The table lists the minimum direct gap and density of 16 crystals that contain sulfur, all calculated with r2SCAN in GPAW.

```
crystal,minimum direct gap (eV),density (g/cm³)
BaAu2S2 (I4/mmm),0.446,8.7
PdS (P4_2/m),0.272,6.6
Cd2SeS (R-3m),0.335,6.5
ZnHgS2 (Cm),0.927,6.1
Zn2Cd2Te2SeS (Pmm2),0.996,5.4
AlInHgTe2S2 (C2),1.202,5.3
Cu2ZnSnS4 (Pmn2_1),0.419,4.6
ScAgS2 (P3m1),2.282,4.3
ZnGaPS (R3m),2.349,4.1
BeIn2P2S (P-6m2),0.782,4.1
Mg5HgTe3S3 (P3m1),0.803,3.9
GeS (wurtzite),1.682,3.5
CsKMgS2 (P-4m2),2.728,2.8
Li2CdSiS4 (I-4),3.882,2.8
LiBS2 (R3m),1.496,2.2
Li2S (Pnma),4.729,1.7
```

Crystals with a larger minimum direct gap mostly had a lower density. One counterexample was AlInHgTe2S2, whose minimum direct gap of 1.202 eV was larger than that of BeIn2P2S, at 0.782 eV. Its density, 5.3 g/cm³, was nevertheless higher than the 4.1 g/cm³ found for BeIn2P2S. Averaged over the 3 crystals that contain lithium, the density was 2.2 g/cm³. For the rest it was 5.1 g/cm³. Calculations of this kind did not show whether all of these crystals can be made, and some of them exist only on paper.